**Crystals that contain bismuth: calculated density of states near the Fermi level and Fermi velocity**

Using the unnamed code with r2SCAN, density of states near the Fermi level and Fermi velocity were calculated for 10 crystals that contain bismuth. The table gives the results. Relaxation of the structures was done separately, with PBE, before the runs listed here. Mean atomic masses come from the formulas, not from the calculations.

```
crystal                DOS within 0.2 eV of the Fermi level (states/eV per atom)  mean Fermi velocity (×10⁵ m/s)  mean atomic mass (u)
MgRuBiP (R3m)                                                              0.557                             5.1                  91.3
ZnRuBiP (R3m)                                                              0.493                             6.3                 101.6
HgRuBiP (R3m)                                                              0.562                             5.1                 135.4
Ag2SnBi (P-6m2)                                                            0.383                            10.6                 135.9
Cd2Bi (Fmmm)                                                               0.426                            10.1                 144.6
Cd2Bi (P6/mmm)                                                             0.441                             9.9                 144.6
Cd2Bi (P-6m2)                                                              0.441                             9.8                 144.6
CuAuSnBi (P3m1)                                                            0.420                             8.3                 147.1
DyPtBi (half-Heusler)                                                      2.544                             0.5                 188.9
HfPtBi (I4mm)                                                              0.427                             6.8                 194.2
```

Crystals with a higher density of states near the Fermi level mostly have a lower Fermi velocity, though not in every case. Cd2Bi (P6/mmm) and CuAuSnBi go against this: Cd2Bi (P6/mmm) has the higher density of states near the Fermi level (0.441 states/eV per atom against 0.420 states/eV per atom), yet its Fermi velocity is higher, 9.9 ×10⁵ m/s against 8.3 ×10⁵ m/s. The density of states near the Fermi level ranges from 0.383 states/eV per atom for Ag2SnBi to 2.544 states/eV per atom for DyPtBi. These calculations say nothing about whether every crystal here can be made. Several may exist only on paper.